## Calculated formation energy and lattice parameter a of crystals of space group I-42d that contain tellurium

Using the unnamed code with PBEsol, we computed the formation energy and lattice parameter a of 11 crystals of space group I-42d that contain tellurium, and the table reports the results. Only the mean atomic mass is not a computed quantity here, as it is determined by the formula.

| crystal | formation energy (eV/atom) | mean atomic mass (u) | a (Å) |
|---|---|---|---|
| Lu2SnTe | -0.3277 | 149 | 6.54 |
| Tl2GeTe | 0.1086 | 152 | 6.48 |
| In2GeTe | -0.1031 | 107 | 6.36 |
| Hg2TeSe | -0.1741 | 152 | 6.32 |
| HgZnTe2 | -0.2703 | 130 | 6.29 |
| AlAgTe2 | -0.2963 | 98 | 6.28 |
| MgZnTe2 | -0.6003 | 86 | 6.28 |
| Sc2GeTe | -0.4713 | 73 | 6.23 |
| Mg2TeSe | -1.0111 | 64 | 6.19 |
| InCuTe2 | -0.2200 | 108 | 6.18 |
| Ga2GeTe | -0.1599 | 85 | 5.94 |

The lattice parameter a and the mean atomic mass broadly rise together: a larger lattice parameter a usually goes with a higher mean atomic mass. An example that departs from the trend is MgZnTe2. Its lattice parameter a of 6.28 Å lies above the 6.18 Å of InCuTe2, yet its mean atomic mass is lower: 86 u against 108 u. One more departure from the trend concerns In2GeTe and HgZnTe2, where the crystal with the larger lattice parameter a, In2GeTe at 6.36 Å against 6.29 Å, does not have the expected mean atomic mass: its value of 107 u is lower than the 130 u found for HgZnTe2. For Ga2GeTe 5.94 Å, In2GeTe 6.36 Å, Tl2GeTe 6.48 Å, which varies one element down a group of the periodic table, each step raises the lattice parameter a.